### Calculated band gaps for crystals of three elements

For 15 crystals of three elements I give here the band gaps. The values come from my own calculations with HSEsol, run in the unnamed code. Before these calculations I relaxed the crystal structures with a different method, PBE. Unlike the other columns, the mean atomic mass comes from the formula and not from any calculation.

| crystal | structure | band gap (eV) | mean atomic mass (u) |
|---|---|---|---|
| ScAlO3 | R32 | 6.23 | 24 |
| ZrHf3O8 | P4/mmm | 4.98 | 63 |
| Si3Ge3N8 | P-6 | 4.44 | 30 |
| ZrTi3O8 | P2 | 4.25 | 30 |
| LuTaO4 | P-4m2 | 3.79 | 70 |
| Na3CuI4 | P-43m | 3.54 | 80 |
| Hf3Si3N8 | P-6 | 3.35 | 52 |
| Ga3InO6 | Cm | 2.91 | 42 |
| TiSiO4 | Cmmm | 2.60 | 23 |
| Al3As2P | Cmc2_1 | 2.42 | 44 |
| Ag8S3O | F-43m | 2.10 | 81 |
| Ga2HgS4 | P-42m | 2.06 | 67 |
| GeSn5N8 | Pm | 1.25 | 56 |
| Ga2PN | P-4m2 | 0.24 | 46 |
| AlInO3 | cubic perovskite | 0.00 | 38 |

Between mean atomic mass and band gap there is no evident link in these data. A mean band gap of 1.74 eV for the 3 crystals that contain gallium stands against a mean of 3.25 eV for all others. No crystal here exceeds the band gap of ScAlO3, which is 6.23 eV, and none falls below that of AlInO3, which is 0.00 eV.